The table that follows gathers 7 crystals that contain magnesium together with their minimum optical phonon frequency, transverse speed of sound, elastic constant C44 and mean nearest-neighbour distance. The values are not measured but calculated, with PW91 as implemented in SIESTA.

| crystal | structure | min. optical phonon at Γ (cm⁻¹) | transverse speed of sound (km/s) | C44 (GPa) | mean nearest-neighbour distance (Å) |
|---|---|---|---|---|---|
| Mg3P2 | P-3m1 | 168.0 | 3.535 | 31.3 | 2.6171 |
| KMgAs | P4/nmm | 92.4 | 2.575 | 13.8 | 2.9986 |
| MgZnIn4O8 | F-43m | 79.6 | 3.064 | 68.4 | 2.1072 |
| Mg3TeSeS | P3m1 | 68.1 | 2.273 | 13.2 | 2.5860 |
| Mg2CdSb2 | P-3m1 | 61.9 | 1.079 | 5.0 | 2.9381 |
| MgHg2N2 | P-3m1 | 60.7 | 1.902 | 47.6 | 2.3264 |
| MgCdAsCl | P-6m2 | 19.9 | 2.020 | 18.1 | 2.6827 |

No crystal in the table exceeds Mg3P2 in transverse speed of sound (3.535 km/s), and none falls below Mg2CdSb2 (1.079 km/s). There is a tendency, though not a strict one, for the minimum optical phonon frequency to increase with the transverse speed of sound. I note an exception in MgCdAsCl and Mg2CdSb2. Although MgCdAsCl has a higher transverse speed of sound (2.020 km/s) than Mg2CdSb2 (1.079 km/s), its minimum optical phonon frequency of 19.9 cm⁻¹ is lower than the 61.9 cm⁻¹ found for Mg2CdSb2.